### Calculated band gaps for crystals that contain lanthanum

I ran HSE06 calculations in the unnamed code for 11 crystals that contain lanthanum, and the table gives their band gaps. Before these calculations, I relaxed the crystal structures with PBEsol. The mean atomic mass is fixed by the formula of each crystal, so it is not an output of the calculations.

```
crystal    structure  band gap (eV)  mean atomic mass (u)
LaAl3O6         P3m1            3.8                 31.59
KLaTiO4       P4/nmm            4.1                 41.41
KLaTaInO6       P4mm            2.9                 56.98
Sr2LaTaO6       Pmm2            3.8                 59.11
LaTaO4        Cmc2_1            5.0                 63.98
LaIn2BiO6        R32            3.0                 67.35
LaCrSbO       P4/nmm            0.0                 82.17
LaTaPb2O6       Pmm2            2.8                 83.03
LaNdS2        P4/mmm            0.0                 86.82
La2Y2O        P4/mmm            0.0                 94.33
La2Sb         I4/mmm            0.0                133.19
```

I split the table into the 4 crystals that contain tantalum and the others. The mean band gap is 3.6 eV in the first group and 1.6 eV in the second. The band gap and the mean atomic mass tend to move in opposite directions in this set. An exception to this is LaTaO4. Its band gap (5.0 eV) is larger than that of LaAl3O6 (3.8 eV), yet its mean atomic mass (63.98 u) is higher than the 31.59 u of LaAl3O6.